# Minimum direct gap and electron affinity of films that contain indium

This memo covers 11 films that contain indium. For each one the table gives the minimum direct gap and electron affinity, calculated with revPBE in GPAW 26.7.0. The geometries come from an earlier relaxation with PBEsol.

| crystal | crystal structure | film | minimum direct gap (eV) | electron affinity (eV) |
|---|---|---|---|---|
| Ga2InSbP2(11-20) | P3m1 | 6.1 Å | 0.27 | 4.521 |
| VInC2(11-20) | R3m | 8.5 Å | 0.36 | 3.739 |
| Sc3In2N5(001) | – | 11 Å, In at the surface | 0.37 | 3.593 |
| In3SbP2(11-20) | P3m1 | 6.5 Å | 0.60 | 4.282 |
| In3Sb2As(11-20) | P3m1 | 6.8 Å | 0.62 | 4.162 |
| ScInN2(110) | P4/mmm | 9.1 Å | 0.63 | 3.572 |
| Ga2InP3(010) | Imm2 | 5.9 Å | 0.91 | 5.012 |
| GaIn2AsP2(010) | Imm2 | 8.2 Å | 1.11 | 3.837 |
| InBAsP(11-20) | P3m1 | 7.4 Å | 1.17 | 3.844 |
| Al3In2N5(001) | – | 10 Å, In at the surface | 1.43 | 1.595 |
| In2AsP(11-20) | P3m1 | 6.3 Å | 1.54 | 3.968 |

The electron affinity ranges from 1.595 eV for Al3In2N5(001) to 5.012 eV for Ga2InP3(010). Within this table, the minimum direct gap does not follow the electron affinity in either direction. I split the table into the 3 crystals that contain nitrogen and the remainder. The mean electron affinity is 2.920 eV in the first group and 4.171 eV in the second.